The table lists the lattice parameter b, volume per atom and formation energy of 10 crystals of space group Pmc2_1 that contain germanium, calculated with PBE in GPAW.

| crystal | b (Å) | volume per atom (Å³) | formation energy (eV/atom) |
|---|---|---|---|
| HfNiGe2 | 6.7394 | 16.6 | -0.30 |
| NiPdGe2 | 6.1025 | 15.1 | -0.37 |
| Ni2SiGe | 5.7295 | 13.0 | -0.39 |
| CoNiSiGe | 5.9008 | 12.8 | -0.39 |
| NiPtGe2 | 6.0558 | 15.3 | -0.39 |
| PdPtGe2 | 6.2466 | 16.7 | -0.47 |
| Pd2SiGe | 6.2634 | 15.8 | -0.48 |
| TiPtSiGe | 6.5598 | 16.3 | -0.49 |
| PtRuSiGe | 6.5113 | 15.2 | -0.50 |
| PdPtSiGe | 6.1831 | 16.0 | -0.52 |

Crystals with a larger volume per atom tend to have a larger lattice parameter b as well. Compared with PtRuSiGe, PdPtSiGe has a larger volume per atom (16.0 Å³ against 15.2 Å³) but a smaller lattice parameter b (6.1831 Å against 6.5113 Å), contrary to the trend. The lattice parameter b ranges from 5.7295 Å for Ni2SiGe to 6.7394 Å for HfNiGe2.